# Table of band gap, surface energy and electron affinity for films that contain oxygen

The following table covers 9 films that contain oxygen and gives their band gap, surface energy and electron affinity as calculated with PBEsol in VASP.

| crystal | crystal structure | film | band gap (eV) | surface energy (J/m²) | electron affinity (eV) |
|---|---|---|---|---|---|
| SrCa3O4(11-20) | R-3m | 5.2 Å | 1.406 | 1.600 | 1.8 |
| LiNbO3(0001) | R-3 | 14.2 Å | 3.968 | 0.280 | 2.8 |
| CdSe2O5(001) | C2/c | 5.2 Å | 3.294 | 0.216 | 3.4 |
| MgZnO2(11-20) | R-3m | 6.0 Å | 1.068 | 1.851 | 3.8 |
| HfO2(001) | Pbca | 10.1 Å | 3.291 | 1.840 | 3.9 |
| K2Zn6O7(100) | P4_2/mnm | 10.8 Å | 1.118 | 0.669 | 4.0 |
| TiO2(001) | P4_2/mnm | 7.4 Å | 1.562 | 1.780 | 4.1 |
| ZrTiO4(001) | C2/m | 6.5 Å | 3.601 | 1.162 | 4.8 |
| HfSnO4(010) | P2_1/m | 3.5 Å | 2.809 | 1.034 | 5.0 |

HfSnO4(010) tops the table in electron affinity with 5.0 eV. SrCa3O4(11-20) sits at the bottom with 1.8 eV. In this set the electron affinity does not follow the surface energy in any clear way.